Calculations with MACE-MPA-0 in MACE give the Poisson's ratio, density and Young's modulus of the 9 crystals that contain silver listed here. The column for mean atomic mass is derived from the formula rather than from the calculations.

| crystal | Poisson's ratio | density (g/cm³) | Young's modulus (GPa) | mean atomic mass (u) |
|---|---|---|---|---|
| LiMg2Ag (Heusler) | 0.2588 | 3.655 | 59 | 40.9 |
| CsAgO (Cmcm) | 0.3526 | 4.626 | 20 | 85.6 |
| Y2Ti4AgAuO12 (Pm) | 0.3871 | 5.894 | 86 | 43.3 |
| SrCdAg4O4 (C2) | 0.3900 | 6.021 | 22 | 69.6 |
| Al3CoAg2 (P3m1) | 0.3364 | 6.463 | 100 | 59.3 |
| InAgBi2 (P-6m2) | 0.4032 | 9.015 | 25 | 160.2 |
| NiCuAgSn (Pmn2_1) | 0.3921 | 9.407 | 68 | 87.2 |
| AgAuBi8 (C222) | 0.4448 | 10.775 | 17 | 197.7 |
| Ag2AuSn (Pmm2) | 0.4026 | 11.304 | 42 | 132.9 |

As a rule, the crystals with the higher mean atomic mass are also those whose Poisson's ratio is higher. The trend does not hold everywhere. Compared with Y2Ti4AgAuO12, CsAgO has a higher mean atomic mass (85.6 u against 43.3 u), but its Poisson's ratio is lower (0.3526 against 0.3871).